The table below lists the defect formation energy, outward shift of the neighbours, maximum shift of a host atom and density of states near the Fermi level of 11 point defects in crystals that contain germanium, as calculated with r2SCAN in VASP 6.6.1.

```
crystal       crystal structure                                                      defect  defect formation energy (eV)  mean outward shift of neighbours (Å)  max. shift of a host atom (Å)  DOS within 0.4 eV of the Fermi level (states/eV per atom)
Si2Ge5Sn                   P3m1        Ge vacancy (next to 3 Si and 1 Sn), cell of 31 atoms                         1.846                                 -0.56                          2.389                                                      0.197
Ge                      diamond                                Ge vacancy, cell of 31 atoms                         2.992                                 -0.25                          0.252                                                      0.199
Ta5Ge3                   I4/mcm                  Ta vacancy (4-fold site), cell of 31 atoms                         1.598                                 -0.25                          0.252                                                      0.346
Si3Ge                      R-3m                         Si-on-Ge antisite, cell of 32 atoms                         2.947                                 -0.08                          0.100                                                      0.440
Pt8Si3Ge                   C2/m                  Si vacancy (site 2 of 2), cell of 23 atoms                         2.871                                 -0.03                          0.040                                                      0.305
W4Si7Ge                    Amm2                  Si vacancy (site 3 of 5), cell of 23 atoms                         2.320                                 -0.03                          0.141                                                      0.315
WMoSi3Ge                   P4mm                          Mo-on-W antisite, cell of 24 atoms                        -0.496                                  0.00                          0.003                                                      0.118
WMo3Si4Ge4                 P4mm  W-on-Mo antisite (next to 5 Ge and 5 Si), cell of 24 atoms                         0.573                                  0.00                          0.004                                                      0.145
Nb2Mo2Si5Ge3               Amm2                  Ge vacancy (site 3 of 3), cell of 35 atoms                         2.629                                  0.00                          0.080                                                      0.360
Ca2Ge2Sn                 P4/mbm                         Sn-on-Ca antisite, cell of 30 atoms                         2.647                                  0.01                          0.042                                                      0.381
Ti3Co3Si2Ge               P-62m                         Ge-on-Si antisite, cell of 27 atoms                         0.501                                  0.04                          0.055                                                      0.654
```

The maximum shifts of a host atom range from 0.003 Å for the Mo-on-W antisite in WMoSi3Ge to 2.389 Å for the Ge vacancy in Si2Ge5Sn. An inverse relation between maximum shift of a host atom and outward shift of the neighbours is observed: a larger maximum shift of a host atom mostly goes with a smaller outward shift of the neighbours. Compare the Ge-on-Si antisite in Ti3Co3Si2Ge and the Mo-on-W antisite in WMoSi3Ge: the maximum shift of a host atom is larger for the Ge-on-Si antisite in Ti3Co3Si2Ge (0.055 Å against 0.003 Å), whereas the outward shift of the neighbours of the Ge-on-Si antisite in Ti3Co3Si2Ge is larger (0.04 Å against 0.00 Å). This does not follow the tendency.